## Survey of crystals that contain oxygen with respect to degree of spin polarisation near the Fermi level and net spin moment per atom

For 8 crystals that contain oxygen, the degree of spin polarisation near the Fermi level and net spin moment per atom were calculated with LDA using CP2K. The results are collected in the following table. The atomic positions and cell parameters were fixed at the result of a preceding relaxation with PBE+D3(BJ). The mean atomic mass is obtained from the composition and does not depend on the calculations.

```
crystal	mean atomic mass (u)	degree of spin polarisation (%)	net moment per atom (μB)
VBiSe2O2 (P-6m2)	75.0	18	0.044
VInSe2O2 (P-6m2)	59.3	25	0.068
VGaSe2O2 (P-6m2)	51.8	31	0.070
CoSO (P3m1)	35.7	30	0.119
V2CO2 (I-4m2)	29.2	40	0.128
CoO2 (CdI2 type)	30.3	63	0.292
VBrO (Pmmn)	48.9	100	0.667
VClO (Pmmn)	34.1	100	0.667
```

A higher degree of spin polarisation near the Fermi level mostly goes together with a larger net spin moment per atom in this table. One departure from the trend concerns VGaSe2O2 and CoSO. With a degree of spin polarisation near the Fermi level of 31 %, VGaSe2O2 lies above CoSO at 30 %, but its net spin moment per atom, 0.070 μB, is smaller than that of CoSO, 0.119 μB. The 3 crystals that contain selenium have a mean degree of spin polarisation near the Fermi level of 25 %, compared with 67 % for the remaining ones.